**Fermi velocities for a set of crystals of space group F-43m**

Calculations with PW91 in FLEUR MaX-R8.1 provided the Fermi velocities of 7 crystals of space group F-43m, which are summarized in the table below. Before these calculations, all structures were relaxed with PBE. Unlike the other columns, the mean atomic mass is taken from the formula and not from the calculations.

```
crystal   mean atomic mass (u)  mean Fermi velocity (×10⁵ m/s)
CuAgPtSn                121.30                           9.125
CuPdPtSn                120.94                           8.489
CuAuPtSn                143.58                           8.443
InCuPtSn                123.04                           7.657
ScZnAlPd                 60.93                           5.366
ZnRhIrGe                108.28                           3.635
ZrMnAlCo                 58.02                           1.408
```

There is a general tendency for the mean atomic mass to be higher in crystals whose Fermi velocity is higher. An exception is found in CuAgPtSn and CuAuPtSn. The Fermi velocity is 9.125 ×10⁵ m/s for CuAgPtSn and 8.443 ×10⁵ m/s for CuAuPtSn, so CuAgPtSn has the higher Fermi velocity, while its mean atomic mass, 121.30 u, is lower than that of CuAuPtSn, 143.58 u.